**Films with (100) faces compared by ionisation energy and electron affinity**

This entry collects the ionisation energy and electron affinity of 16 films with (100) faces. All values come from HSE06 calculations run in the unnamed code.

```
crystal           crystal structure    film  ionisation energy (eV)  electron affinity (eV)
MgZn2Hg2Te5(100)              I-4m2   8.9 Å                   5.530                     3.8
Mg2SbN3(100)                 Cmc2_1  10.3 Å                   5.589                     2.8
Al2CuAgTe4(100)               I-42m  15.2 Å                   5.625                     4.3
Mg2InCuS4(100)                I-42m  11.2 Å                   5.760                     3.4
Zn4CdTeSe4(100)                Imm2   8.2 Å                   5.983                     3.6
Ag2SiSe3(100)                Cmc2_1   6.0 Å                   5.995                     3.6
Ag3PSe4(100)                 Pmn2_1   7.8 Å                   6.033                     3.6
BeAg2SnS4(100)                  I-4  11.3 Å                   6.050                     3.6
Ag3AsS4(100)                 Pmn2_1   7.7 Å                   6.485                     3.8
Mg2ZnCdSe4(100)               I-42m  14.8 Å                   6.641                     5.1
AlAgHg2S4(100)                I-42m  11.5 Å                   7.029                     4.8
TeO2(100)                P2_12_12_1   8.6 Å                   7.411                     3.7
Ga2O3(100)                     Pbcn   7.4 Å                   7.466                     3.3
ZnGeO3(100)                    Pnma  10.1 Å                   7.650                     4.3
BiVO4(100)                 I4_1/amd   3.7 Å                   8.230                     3.5
ScHfTaO6(100)                P4_2nm   4.8 Å                   8.824                     3.2
```

Whatever the electron affinity, the ionisation energy varies without any evident dependence on it in this set.